For 6 point defects in crystals that contain aluminium I ran PBE calculations in the unnamed plane-wave code. The table shows the resulting maximum atomic spin moment, gap between filled and empty levels and maximum shift of a host atom.

\begin{tabular}{lrrrrr}
\hline
crystal & crystal structure & defect & max. spin moment of an atom (μB) & gap between filled and empty levels (eV) & max. shift of a host atom (Å) \\
\hline
Al3GaO6 & Cm & Al vacancy (site 2 of 3), cell of 29 atoms & 0.63 & 0.111 & 0.194 \\
Al2O3 & C2/m & Al vacancy (6-fold site), cell of 29 atoms & 0.42 & 0.000 & 0.368 \\
NaAlO2 & R-3m & Al vacancy, cell of 51 atoms & 0.34 & 0.049 & 0.182 \\
AlGaIn4N6 & Cm & N interstitial, cell of 37 atoms & 0.25 & 0.000 & 0.607 \\
AlGa5P6 & P3m1 & Ga vacancy (site 1 of 5), cell of 47 atoms & 0.24 & 0.000 & 0.085 \\
Y2AlGa2InN6 & P1 & N vacancy (site 4 of 6), cell of 35 atoms & 0.07 & 0.091 & 0.200 \\
\hline
\end{tabular}

As far as I can tell, the gap between filled and empty levels doesn't follow the maximum shift of a host atom here, in either direction.